The table summarizes PBE results from GPAW 26.7.0 for the outward shift of the neighbours and density of states near the Fermi level of 12 gallium vacancies.

```
crystal     crystal structure                                                      defect  mean outward shift of neighbours (Å)  DOS within 0.4 eV of the Fermi level (states/eV per atom)
Ga3AlAs4                Pm-3m                                Ga vacancy, cell of 31 atoms                                   0.1                                                      0.516
Nb3Ga                   Pm-3n                                Ga vacancy, cell of 31 atoms                                   0.0                                                      1.297
Hf5Ga3               P6_3/mcm                                Ga vacancy, cell of 31 atoms                                   0.0                                                      0.831
YGa5Co                 P4/mmm                 Ga vacancy (12-fold site), cell of 27 atoms                                   0.0                                                      0.393
Mn2Al2GaGe               P4mm                                Ga vacancy, cell of 23 atoms                                   0.0                                                      0.481
CaGa2                P6_3/mmc                                Ga vacancy, cell of 23 atoms                                   0.0                                                      0.312
HfTiGa4                 I-4m2  Ga vacancy (next to 6 Ga, 4 Hf and 2 Ti), cell of 23 atoms                                   0.0                                                      0.444
Ga3Ge2                   R-3m        Ga vacancy (next to 6 Ga and 6 Ge), cell of 34 atoms                                  -0.1                                                      0.429
Ga2FeSe4                P-42m                                Ga vacancy, cell of 27 atoms                                  -0.1                                                      0.406
Ga2Ag                  P4/mmm                                Ga vacancy, cell of 23 atoms                                  -0.1                                                      0.357
Ga                       Cmce                                Ga vacancy, cell of 31 atoms                                  -0.2                                                      0.316
GaBBi2                   P3m1                                Ga vacancy, cell of 35 atoms                                  -0.3                                                      0.222
```

The density of states near the Fermi level and the outward shift of the neighbours tend to rise together, with a higher density of states near the Fermi level generally accompanied by a larger outward shift of the neighbours. Still, there are departures from the trend, such as the Ga vacancy in Ga3Ge2 and the Ga vacancy in CaGa2. Here the Ga vacancy in Ga3Ge2 has the higher density of states near the Fermi level, at 0.429 states/eV per atom against 0.312 states/eV per atom, while its outward shift of the neighbours is smaller, at -0.1 Å against 0.0 Å. The density of states near the Fermi level of the Ga vacancy in CaGa2, 0.312 states/eV per atom, is close to that of the Ga vacancy in Ga, 0.316 states/eV per atom. Their outward shift of the neighbours values, however, are clearly apart (0.0 Å for the Ga vacancy in CaGa2 and -0.2 Å for the Ga vacancy in Ga). At one end of the range sits the Ga vacancy in Nb3Ga, with a density of states near the Fermi level of 1.297 states/eV per atom. At the other end is the Ga vacancy in GaBBi2, with 0.222 states/eV per atom.